Densities of states near the Fermi level of crystals that contain yttrium

For 14 crystals that contain yttrium, the table gives the densities of states near the Fermi level as r2SCAN calculations in Quantum ESPRESSO yield them. All calculations start from structures that PBEsol had already relaxed. We derive the mean atomic mass from the formula rather than from the calculations.

```
crystal           structure  DOS within 0.2 eV of the Fermi level (states/eV per atom)  mean atomic mass (u)
YP                 P6_3/mmc                                                       0.02                    60
YP                rock salt                                                       0.08                    60
Y2CuO4               I4/mmm                                                       0.09                    44
Y2PCl3               P4/mmm                                                       0.17                    53
YNiO3                  R-3c                                                       0.36                    39
YAg3Si2              P6/mmm                                                       0.36                    78
Rb3Y2P3                R-3m                                                       0.37                    66
YS                rock salt                                                       0.42                    60
YCu5                 P6/mmm                                                       0.51                    68
LaYCo2Si2              P4mm                                                       0.71                    67
Li2Y            cubic Laves                                                       0.85                    34
YCoS3      cubic perovskite                                                       0.86                    49
YZn               CsCl type                                                       0.92                    77
YCo5                 P6/mmm                                                       1.12                    64
```

We find no clear connection between the mean atomic mass and the density of states near the Fermi level among these crystals. The density of states near the Fermi level ranges from 0.02 states/eV per atom for YP (P6_3/mmc) to 1.12 states/eV per atom for YCo5.